This table contains 9 films that contain nitrogen and their work function and density of states near the Fermi level, each calculated with PBE in VASP.

| crystal | crystal structure | film | work function (eV) | DOS within 0.2 eV of the Fermi level (states/eV per atom) |
|---|---|---|---|---|
| Hf3N2(11-20) | R-3m | 6.4 Å | 3.232 | 0.72 |
| Nb5VN3(010) | Cm | 13.7 Å | 3.789 | 0.70 |
| Sr2Ca3N10(100) | – | 9 Å, Sr at the surface | 2.185 | 0.62 |
| ZrHfTi2N4(11-20) | R-3m | 4.7 Å | 3.241 | 0.60 |
| AlW2N(10-10) | P6_3/mmc | 9.8 Å | 4.429 | 0.53 |
| NbN(11-20) | – | 8 Å, Nb at the surface | 3.918 | 0.52 |
| HfNbCN(11-20) | R3m | 4.8 Å | 3.691 | 0.47 |
| ZrAlN2(10-10) | P-3m1 | 7.8 Å | 3.866 | 0.28 |
| Hf3CN2(110) | I4/mmm | 9.2 Å | 2.543 | 0.20 |

The density of states near the Fermi level ranges from 0.20 states/eV per atom for Hf3CN2(110) to 0.72 states/eV per atom for Hf3N2(11-20). Within this set, the density of states near the Fermi level does not follow the work function in any clear way. NbN(11-20) and ZrAlN2(10-10) match closely in work function (3.918 eV, 3.866 eV) but not in density of states near the Fermi level (0.52 states/eV per atom, 0.28 states/eV per atom).